Comparison of mean nearest-neighbour distance and work function across films that contain tungsten

Listed below are 18 films that contain tungsten with their mean nearest-neighbour distance and work function. All values were computed with PBEsol using GPAW.

| crystal | crystal structure | film | mean nearest-neighbour distance (Å) | work function (eV) |
|---|---|---|---|---|
| IrW(001) | Pmma | 19.2 Å | 2.70 | 5.19 |
| WGe2(100) | I4/mmm | 5.0 Å | 2.55 | 4.78 |
| W3Si4Ge2(100) | Fmm2 | 4.6 Å | 2.54 | 4.77 |
| NbWO4(010) | Cmmm | 10.6 Å | 1.95 | 4.65 |
| WN(11-20) | WC type | 7.1 Å | 2.12 | 4.62 |
| Al2Ga13W6(100) | – | 14 Å, Al at the surface | 2.63 | 4.56 |
| WP(110) | I4_1md | 6.8 Å | 2.36 | 4.49 |
| NiW(110) | P4/mmm | 5.6 Å | 2.55 | 4.47 |
| Ti2W3(100) | C2/m | 6.4 Å | 2.58 | 4.45 |
| W3Si5Ge(001) | C2 | 13.3 Å | 2.50 | 4.39 |
| WMoSi4(110) | – | 9 Å, Mo at the surface | 2.53 | 4.34 |
| W3Mo2Si10(110) | – | 11 Å, Mo at the surface | 2.54 | 4.30 |
| WMo2Si6(001) | C222 | 19.7 Å | 2.52 | 4.28 |
| Ta3W2Mo10(0001) | – | 14 Å, W at the surface | 2.62 | 4.23 |
| ZrWTe8(110) | P422 | 13.7 Å | 2.80 | 4.05 |
| Nb2WMo2(0001) | R-3m | 9.2 Å | 2.62 | 3.99 |
| Nb2W5(001) | C2/m | 15.7 Å | 2.68 | 3.96 |
| ZrWC2(11-20) | P-6m2 | 7.6 Å | 2.11 | 3.45 |

The largest work function in the table belongs to IrW(001) (5.19 eV), the smallest to ZrWC2(11-20) (3.45 eV). No clear relation between work function and mean nearest-neighbour distance is apparent in this table. WN(11-20) and Al2Ga13W6(100) are close in work function, at 4.62 eV and 4.56 eV, yet well apart in mean nearest-neighbour distance, at 2.12 Å and 2.63 Å.